# Density and electron mean free path at 300 K of crystals of three elements

All the values in the table below come from calculations, not measurements: PBEsol in the unnamed code was used to work out the density and electron mean free path at 300 K of 8 crystals of three elements.

| crystal | structure | density (g/cm³) | electron mean free path at 300 K (nm) |
|---|---|---|---|
| V3MoSi2 | Fmm2 | 6.356 | 2.0 |
| La2AlSi | Amm2 | 5.248 | 2.6 |
| HfNbSi | P3m1 | 8.956 | 4.5 |
| Ni3Sn2S2 | R-3m | 7.168 | 5.8 |
| TaSiGe | F222 | 10.293 | 6.1 |
| Zr2TaC3 | P-3m1 | 9.168 | 7.2 |
| In2Ni3Ag | P-6m2 | 8.713 | 11.5 |
| Ta2Al3Ni | P6_3/mmc | 9.605 | 14.8 |

The electron mean free path at 300 K ranges from 2.0 nm for V3MoSi2 up to 14.8 nm for Ta2Al3Ni. Broadly speaking, where the density is higher, the electron mean free path at 300 K is longer as well. Not every pair follows this. The electron mean free path at 300 K of TaSiGe (6.1 nm) is shorter than that of In2Ni3Ag (11.5 nm), even though TaSiGe has a higher density, 10.293 g/cm³ against 8.713 g/cm³. Splitting the table in two is useful here: the 3 crystals that contain nickel average 10.7 nm in electron mean free path at 300 K, and the others average 4.5 nm.